Computed longitudinal speed of sound, Young's modulus and volume per atom for a set of crystals of space group Pmm2

The table below lists the longitudinal speed of sound, Young's modulus and volume per atom of 6 crystals of space group Pmm2, calculated with PET-MAD-S 1.6 in UPET.

| crystal | longitudinal speed of sound (km/s) | Young's modulus (GPa) | volume per atom (Å³) |
|---|---|---|---|
| In4Sb3P | 3.74 | 58 | 32.395 |
| Zn2Hg2SeS3 | 3.78 | 57 | 23.429 |
| WMoSiC | 6.18 | 261 | 12.920 |
| VWSiC | 6.35 | 285 | 12.507 |
| ZrHf2TiN4 | 6.29 | 335 | 11.342 |
| HfTi2VN4 | 7.92 | 446 | 9.784 |

HfTi2VN4 tops the table for Young's modulus with 446 GPa, while Zn2Hg2SeS3 comes last with 57 GPa. There is a broad tendency for a larger volume per atom to go with a lower Young's modulus. For In4Sb3P and Zn2Hg2SeS3 the pattern is reversed: In4Sb3P has the larger volume per atom (32.395 Å³ vs 23.429 Å³) but the higher Young's modulus (58 GPa vs 57 GPa).